The table lists the density and mean nearest-neighbour distance of 10 crystals that contain germanium, calculated with MACE-MPA-0 in MACE. The mean atomic mass was not calculated with the method above. It follows from the chemical formula.

```
crystal              density (g/cm³)  mean atomic mass (u)  mean nearest-neighbour distance (Å)
Ge5Sn3 (P3m1)                    5.4                    90                                2.589
NiPd2RuGe2 (P-4m2)               9.7                    86                                2.457
Ti3Ni3Si2Ge (P-62m)              6.1                    50                                2.431
V6OsGe (Pm-3)                    8.8                    71                                2.426
Ge3P2N2 (Pm)                     4.4                    44                                2.048
V7GeSnC7 (P3m1)                  5.3                    40                                2.003
Zr2TiGeO8 (P-4m2)                5.4                    36                                1.978
ZnGeO3 (R-3)                     6.0                    37                                1.924
ZrSi2GeO8 (P-1)                  5.0                    29                                1.822
GeSnO4 (P6_3mc)                  2.8                    43                                1.774
```

As a tendency, the mean nearest-neighbour distance increases with the mean atomic mass, so crystals with a higher mean atomic mass mostly show a larger mean nearest-neighbour distance. An exception is GeSnO4, whose mean atomic mass of 43 u is higher than that of Zr2TiGeO8 (36 u), while its mean nearest-neighbour distance, 1.774 Å, is smaller than that of Zr2TiGeO8, 1.978 Å.